Here are 9 point defects in crystals that contain sulfur with their density of states near the Fermi level and maximum shift of a host atom. Every value comes from a GFN1-xTB calculation run in tblite 0.8.0.

```
crystal   crystal structure                                                      defect  DOS within 0.4 eV of the Fermi level (states/eV per atom)  max. shift of a host atom (Å)
NbW2MoS8               P3m1            Mo-on-W antisite (site 1 of 2), cell of 36 atoms                                                        0.2                           0.02
NbWS4                     –                   W-on-Nb antisite, sheet, cell of 36 atoms                                                        0.5                           0.06
NbWMo2S8               Pmm2                            H interstitial, cell of 25 atoms                                                        0.3                           0.08
NbW2S6                    –      S-on-W antisite (site 1 of 2), sheet, cell of 27 atoms                                                        0.5                           0.12
TaWMo2S8               Imm2                   S vacancy (site 2 of 4), cell of 23 atoms                                                        0.3                           0.15
NbWSe2S2                  –  Se vacancy (next to 2 Nb and 1 W), sheet, cell of 35 atoms                                                        0.5                           0.27
WS3                    Imma                   S vacancy (3-fold site), cell of 31 atoms                                                        0.5                           0.28
ZrSeS                P6_3mc                           Se interstitial, cell of 25 atoms                                                        0.6                           1.15
NbMoS4                P-6m2                           Mo interstitial, cell of 25 atoms                                                        0.5                           2.77
```

The maximum shift of a host atom generally follows the density of states near the Fermi level. Crystals with a higher density of states near the Fermi level mostly show a larger maximum shift of a host atom, even if not all of them do. Compare the W-on-Nb antisite in NbWS4 with the S vacancy in TaWMo2S8. The W-on-Nb antisite in NbWS4 has a higher density of states near the Fermi level, 0.5 states/eV per atom against 0.3 states/eV per atom, and still its maximum shift of a host atom, at 0.06 Å, is smaller than that of the S vacancy in TaWMo2S8, at 0.15 Å. Of all the crystals here, the Mo interstitial in NbMoS4 has the largest maximum shift of a host atom (2.77 Å) and the Mo-on-W antisite in NbW2MoS8 the smallest (0.02 Å).